Distance to the site's neighbours, change in volume per atom and substitution energy across arsenic-doped crystals

Logged here are 15 arsenic-doped crystals with their distance to the site's neighbours, change in volume per atom and substitution energy, computed at the MACE-MPA-0 level using MACE 0.3.16.

| crystal | crystal structure | defect | mean distance to neighbours (Å) | change in volume (%) | substitution energy (eV) |
|---|---|---|---|---|---|
| Al2O3 | R-3c | As-doped, cell of 40 atoms | 2.258 | 7.681 | 12.3 |
| Ca2SnO4 | Pbam | As-doped, cell of 28 atoms | 2.651 | 6.466 | 6.0 |
| NbSiC2 | P3m1 | As-doped, cell of 32 atoms | 2.275 | 3.716 | 1.3 |
| C | P6_3/mmc | As-doped, cell of 48 atoms | 1.802 | 3.625 | 6.6 |
| ZrSiO4 | I4_1/amd | As-doped, cell of 48 atoms | 2.169 | 3.048 | 7.8 |
| MnAlCoSi | F-43m | As-doped, cell of 32 atoms | 2.465 | 1.032 | 1.4 |
| LiGaS2 | I-42d | As-doped, cell of 32 atoms | 2.460 | 1.002 | 2.3 |
| HgS | P6_3mc | As-doped, +0.75% biaxial strain in the (0001) plane, cell of 32 atoms | 2.594 | 0.498 | 0.8 |
| Zn3Se2S | P3m1 | As-doped, cell of 24 atoms | 2.399 | 0.159 | 1.5 |
| Ge | Ia-3 | As-doped, cell of 32 atoms | 2.552 | 0.072 | -0.2 |
| Si3Ge | P-4m2 | As-doped, cell of 32 atoms | 2.452 | -0.250 | 0.1 |
| HgSe | zinc blende | As-doped, cell of 32 atoms | 2.605 | -0.351 | 0.8 |
| VTl3Se4 | I-43m | As-doped, cell of 32 atoms | 2.348 | -0.483 | 1.6 |
| MgHgTe2 | I-42d | As-doped, cell of 40 atoms | 2.599 | -1.180 | 1.0 |
| AlGaBi2 | Cm | As-doped, cell of 24 atoms | 2.550 | -2.641 | -0.6 |

The largest change in volume per atom in the table belongs to As-doped Al2O3 (7.681 %), and the smallest to As-doped AlGaBi2 (-2.641 %). By and large, the substitution energy rises with the change in volume per atom. Crystals whose change in volume per atom is larger tend to have a substitution energy that is higher. As-doped HgS goes against this: its change in volume per atom is larger than that of As-doped VTl3Se4 (0.498 % against -0.483 %), yet its substitution energy is lower (0.8 eV against 1.6 eV). Mean change in volume per atom: 5.732 % for the 3 crystals that contain oxygen, 0.433 % for all the others.